Using VASP and the PBE method, we computed the volume per atom and density for 11 crystals of three elements, and the table gathers them in one place. The mean atomic mass was not computed in the calculations but derived from the formula.

| crystal | mean atomic mass (u) | volume per atom (Å³) | density (g/cm³) |
|---|---|---|---|
| ZrGa3Ag (Pm-3m) | 82 | 22.5 | 6.0 |
| TaH3Br (Pm-3m) | 53 | 11.0 | 7.9 |
| Sr2TeSe (R-3m) | 95 | 34.5 | 4.6 |
| Li4SiN (P-6m2) | 12 | 14.0 | 1.4 |
| Ga2GeSe2 (P6/mmm) | 74 | 31.7 | 3.9 |
| La3Hf2O3 (R-3m) | 103 | 20.8 | 8.2 |
| BBi4N3 (Pm-3m) | 111 | 17.2 | 10.7 |
| ZnH2I4 (P4/mmm) | 82 | 32.9 | 4.1 |
| ScTiTe3 (P4/mmm) | 95 | 29.4 | 5.4 |
| GaB3As4 (P-4m2) | 50 | 16.1 | 5.2 |
| YRh4Ru2 (I4/mmm) | 100 | 16.0 | 10.4 |

There is a general tendency in the table for a higher mean atomic mass to go along with a higher density. Compare Sr2TeSe and TaH3Br: the mean atomic mass is higher for Sr2TeSe (95 u, against 53 u), while the density is lower (4.6 g/cm³, against 7.9 g/cm³).

Heavier atoms would normally point to a higher density, but Sr2TeSe is less dense than TaH3Br all the same. Its atoms simply take up more space, 34.5 Å³ each rather than 11.0 Å³. Likewise, when Ga2GeSe2 is compared with GaB3As4, the mean atomic mass is higher for Ga2GeSe2 (74 u, against 50 u for GaB3As4), but the density of Ga2GeSe2 is lower than that of GaB3As4, with 3.9 g/cm³ against 5.2 g/cm³. The atoms of Ga2GeSe2 are heavier than those of GaB3As4, yet Ga2GeSe2 is still the less dense crystal. This is because its atoms are more spread out, with a volume per atom of 31.7 Å³ against 16.1 Å³.